**Computed volume per atom, Drude plasma energy and product of resistivity and mean free path of selected crystals that contain copper**

For each of 12 crystals that contain copper, the table records the volume per atom, Drude plasma energy and product of resistivity and mean free path as calculated with PBE in VASP.

| crystal | volume per atom (Å³) | Drude plasma energy (eV) | resistivity × mean free path (×10⁻¹⁶ Ω m²) |
|---|---|---|---|
| Sc3Cu2Ru (P-3m1) | 17.1 | 4.796 | 10.43 |
| NiCu2Ag (P4/mmm) | 13.1 | 5.697 | 9.30 |
| CoCu2Ag (Pmmm) | 13.3 | 5.717 | 9.93 |
| AlCu (P3m1) | 14.0 | 5.737 | 13.25 |
| CoCuPt (I4mm) | 13.0 | 5.971 | 7.57 |
| CuPd (P4/nmm) | 13.7 | 6.339 | 8.61 |
| Ga2Cu2Pt (R3m) | 14.6 | 6.349 | 9.98 |
| Cu3Rh (R-3m) | 12.7 | 6.521 | 8.02 |
| CuPt (R-3m) | 14.0 | 6.762 | 8.24 |
| Al2CuAg (Cm) | 15.4 | 8.228 | 8.26 |
| CuHg2Sn (Heusler) | 22.3 | 8.871 | 7.76 |
| Al3Cu (Cu3Au type) | 15.2 | 10.529 | 6.11 |

The Drude plasma energy ranges from 4.796 eV for Sc3Cu2Ru to 10.529 eV for Al3Cu. On the whole, the product of resistivity and mean free path is smaller where the Drude plasma energy is higher. One exception is Al2CuAg: its Drude plasma energy of 8.228 eV is higher than the 5.971 eV of CoCuPt, but its product of resistivity and mean free path, 8.26 ×10⁻¹⁶ Ω m², is larger than that of CoCuPt, 7.57 ×10⁻¹⁶ Ω m². AlCu and NiCu2Ag also depart from the tendency: AlCu has the higher Drude plasma energy (5.737 eV against 5.697 eV), yet its product of resistivity and mean free path of 13.25 ×10⁻¹⁶ Ω m² is larger than the 9.30 ×10⁻¹⁶ Ω m² of NiCu2Ag. A mean Drude plasma energy of 8.165 eV is found for the 3 crystals that contain aluminium, and one of 6.336 eV for the remainder. Although the Drude plasma energy of NiCu2Ag (5.697 eV) is close to that of AlCu (5.737 eV), the product of resistivity and mean free path is 9.30 ×10⁻¹⁶ Ω m² for the one and 13.25 ×10⁻¹⁶ Ω m² for the other.